We calculated band gaps for 8 crystals that contain strontium with LMBJ in VASP, and the results are collected in the table below. The geometries were taken as relaxed with HSE06, a different method from the one used for these results. Unlike the other columns, mean atomic mass follows from the chemical formula alone. As usual with this kind of calculation, it is not clear that every crystal here can be made. Some exist only on paper.

```json
[
  {"crystal": "BaSrO2", "structure": "P-3m1", "mean atomic mass (u)": 64.24, "band gap (eV)": 4.136},
  {"crystal": "SrSnO3", "structure": "Imma", "mean atomic mass (u)": 50.87, "band gap (eV)": 3.599},
  {"crystal": "BaSrPb2O6", "structure": "Imm2", "mean atomic mass (u)": 73.53, "band gap (eV)": 0.729},
  {"crystal": "SrWO4", "structure": "I4_1/a", "mean atomic mass (u)": 55.91, "band gap (eV)": 5.673},
  {"crystal": "BaSrHf2O6", "structure": "Imm2", "mean atomic mass (u)": 67.79, "band gap (eV)": 5.475},
  {"crystal": "SrO", "structure": "NiAs type", "mean atomic mass (u)": 51.81, "band gap (eV)": 5.018},
  {"crystal": "BaSrZr2O6", "structure": "Imm2", "mean atomic mass (u)": 50.34, "band gap (eV)": 4.539},
  {"crystal": "SrSnO3", "structure": "I4/mcm", "mean atomic mass (u)": 50.87, "band gap (eV)": 3.619}
]
```

There is no obvious pattern connecting mean atomic mass with band gap in the table. SrWO4 comes out on top for band gap with 5.673 eV, while BaSrPb2O6 sits at the bottom with 0.729 eV.